### Computed volume per atom, formation energy and maximum atomic spin moment of crystals of space group P6_3/mmc

The table below lists the volume per atom, formation energy and maximum atomic spin moment of 16 crystals of space group P6_3/mmc, calculated with PBE+U in VASP.

\begin{tabular}{lrrr}
\hline
crystal & volume per atom (Å³) & formation energy (eV/atom) & max. spin moment of an atom (μB) \\
\hline
Zn2CrGaO5 & 11.41 & -2.053 & 3.04 \\
KMnBO3 & 12.31 & -2.373 & 4.63 \\
Ba3CrIr2O9 & 13.85 & -2.250 & 2.79 \\
Cr2Cd4O7 & 14.37 & -1.578 & 3.11 \\
Ba3MnMo2O9 & 14.43 & -2.619 & 4.59 \\
Gd3Al3SiB2 & 18.58 & -0.358 & 6.94 \\
Cs3ZnFe2F9 & 16.81 & -2.764 & 3.78 \\
Ba3NiP2O9 & 12.27 & -2.683 & 1.83 \\
InFeHg4O7 & 15.84 & -0.964 & 4.29 \\
Cs3Mg2NiF9 & 15.89 & -3.192 & 1.85 \\
Eu3Y7Cd3Rh & 30.11 & -0.265 & 6.80 \\
Ba3MnRe2O9 & 14.33 & -2.592 & 4.56 \\
EuZnGe & 24.45 & -0.526 & 6.74 \\
EuAl9Pt & 18.93 & -0.360 & 6.74 \\
CsRb2Ni2F9 & 17.57 & -2.458 & 2.29 \\
GdPd9P5 & 16.98 & -0.488 & 6.96 \\
\hline
\end{tabular}

There is a general tendency for the maximum atomic spin moment to be larger in crystals whose formation energy is higher, with some departures. Compare Zn2CrGaO5 with Ba3MnMo2O9. The formation energy is −2.053 eV/atom for Zn2CrGaO5 and −2.619 eV/atom for Ba3MnMo2O9, so it is higher for Zn2CrGaO5, yet the maximum atomic spin moment of Zn2CrGaO5, 3.04 μB, is smaller than the 4.59 μB of Ba3MnMo2O9. Cs3Mg2NiF9 shows the lowest formation energy (−3.192 eV/atom), and Eu3Y7Cd3Rh the highest (−0.265 eV/atom).